Minimum direct gaps in a set of crystals of three elements

Below are 9 crystals of three elements. Their minimum direct gaps come from PBE calculations carried out in FLEUR. Each crystal structure had been relaxed with LDA beforehand. Only the mean atomic mass is taken from the formula. The other values are calculated.

| crystal | structure | mean atomic mass (u) | minimum direct gap (eV) |
|---|---|---|---|
| GaAlAs2 | Pmc2_1 | 61.6 | 1.2 |
| YScO3 | P3m1 | 36.4 | 4.2 |
| Ga3AlN4 | P-43m | 36.5 | 2.5 |
| ScAlN2 | P-6m2 | 25.0 | 2.0 |
| GaAlN2 | Pmc2_1 | 31.2 | 3.2 |
| Al5InN6 | P-3m1 | 27.8 | 3.5 |
| Y3In5N8 | Cmm2 | 59.6 | 1.2 |
| Ga4SbP3 | Amm2 | 61.7 | 0.2 |
| Sc3InN4 | Pm-3m | 38.2 | 0.7 |

The minimum direct gap ranges from 0.2 eV for Ga4SbP3 to 4.2 eV for YScO3. Crystals with a higher mean atomic mass mostly have a smaller minimum direct gap.

For YScO3 and ScAlN2, the mean atomic mass is 36.4 u and 25.0 u, and the minimum direct gap is 4.2 eV and 2.0 eV. Here the crystal with the higher mean atomic mass has the larger minimum direct gap, against the tendency. The mean atomic mass is 36.4 u for YScO3 and 36.5 u for Ga3AlN4, nearly the same. The minimum direct gap, however, is 4.2 eV for YScO3 and 2.5 eV for Ga3AlN4.